**Calculated density and band gap of crystals of space group P1**

This table reports calculated density and band gap for 9 crystals of space group P1. All values come from PBE calculations performed in GPAW 26.7.0.

```
crystal       density (g/cm³)  band gap (eV)
ScInSiGeO7                4.4            3.2
Si10GeSn8C                4.4            0.0
CsSrCl3                   2.9            5.0
Al7Sb2As2P3               3.3            1.3
CsRbSb4S8                 3.7            1.4
AlGaIn2Se4S2              5.1            0.0
CsSrBr3                   3.5            4.2
CsSrI3                    3.6            3.7
AlGa2SbAs2                4.7            0.3
```

A steady fall in band gap is seen when one element is exchanged for the one below it in its group: CsSrCl3 5.0 eV, CsSrBr3 4.2 eV, CsSrI3 3.7 eV. On the whole, a larger band gap is accompanied by a lower density.

One departure from the trend concerns ScInSiGeO7 and Al7Sb2As2P3. With 3.2 eV against 1.3 eV, ScInSiGeO7 has the larger band gap, but its density (4.4 g/cm³) is higher than that of Al7Sb2As2P3 (3.3 g/cm³). Taking separately the 3 crystals that contain strontium, one finds a mean band gap of 4.3 eV for them and of 1.0 eV for the rest.

It is known that PBE slightly overestimates volumes and, accordingly, underestimates densities. Whether all of these crystals can actually be made is not shown by calculations of this kind, and some of them exist only on paper.